Table of maximum atomic spin moments for crystals that contain cobalt

We calculate the maximum atomic spin moments of 11 crystals that contain cobalt with WC in GPAW, and the table below gives the results. A relaxation with r2SCAN provides the crystal structures for these calculations. The column of mean atomic masses needs no calculation, since the formula fixes it.

| crystal | structure | max. spin moment of an atom (μB) | mean atomic mass (u) |
|---|---|---|---|
| Co2GeO4 | spinel | 2.535 | 36 |
| AlFeCo2 | Heusler | 2.635 | 50 |
| AlGaFe2Co4 | P4/mmm | 2.671 | 56 |
| GaFeCo2 | Heusler | 2.662 | 61 |
| TiCo4Mo | R-3m | 0.689 | 63 |
| Co2NiRhRu | Cm | 1.400 | 76 |
| Co3RhRu | Cm | 1.388 | 76 |
| TiCo4W | R-3m | 0.553 | 78 |
| LuCo5 | P6/mmm | 1.539 | 78 |
| NbCo2Ir | Heusler | 1.113 | 101 |
| NbCo2Pt | Heusler | 0.670 | 101 |

- The maximum atomic spin moment is largest for AlGaFe2Co4, at 2.671 μB, and smallest for TiCo4W, at 0.553 μB.
- The maximum atomic spin moment tends to fall as the mean atomic mass rises: where the mean atomic mass is higher, the maximum atomic spin moment is mostly smaller.
- The tendency does not hold for LuCo5 and TiCo4Mo. Although LuCo5 has the higher mean atomic mass of the two, 78 u against 63 u, its maximum atomic spin moment of 1.539 μB is larger than the 0.689 μB of TiCo4Mo.
- The comparison of AlGaFe2Co4 with Co2GeO4 gives a further exception. Although AlGaFe2Co4 has the higher mean atomic mass, with 56 u against 36 u, its maximum atomic spin moment (2.671 μB) is larger than the value for Co2GeO4 (2.535 μB).
- We split the table into the 3 crystals that contain iron and the others. The mean maximum atomic spin moment is 2.656 μB for the first group and 1.236 μB for the second.